### Work function and density of states near the Fermi level of films that contain nitrogen

Here 7 films that contain nitrogen are set side by side by their work function and density of states near the Fermi level. Every value was computed with PW91 using Quantum ESPRESSO 7.5. The geometry of each crystal came from an earlier relaxation with PBE, a method other than the one used for the values here.

| crystal | crystal structure | film | work function (eV) | DOS within 0.2 eV of the Fermi level (states/eV per atom) |
|---|---|---|---|---|
| NbVN2(11-20) | P-6m2 | 8.6 Å | 4.08 | 0.66 |
| HfTi3N4(010) | C2/m | 7.7 Å | 3.22 | 0.57 |
| NbN(10-10) | NiAs type | 10.3 Å | 3.73 | 0.52 |
| HfN(001) | rock salt | 4.5 Å | 2.84 | 0.48 |
| MoN(11-20) | WC type | 5.7 Å | 4.38 | 0.47 |
| TaWN2(010) | Pmc2_1 | 17.5 Å | 4.40 | 0.42 |
| LuTiN2(001) | – | 10 Å, Ti at the surface | 3.44 | 0.33 |

Of all the crystals listed, NbVN2(11-20) has the highest density of states near the Fermi level, namely 0.66 states/eV per atom, and LuTiN2(001) the lowest, namely 0.33 states/eV per atom. In this set of crystals, the density of states near the Fermi level does not appear to depend in any clear way on the work function.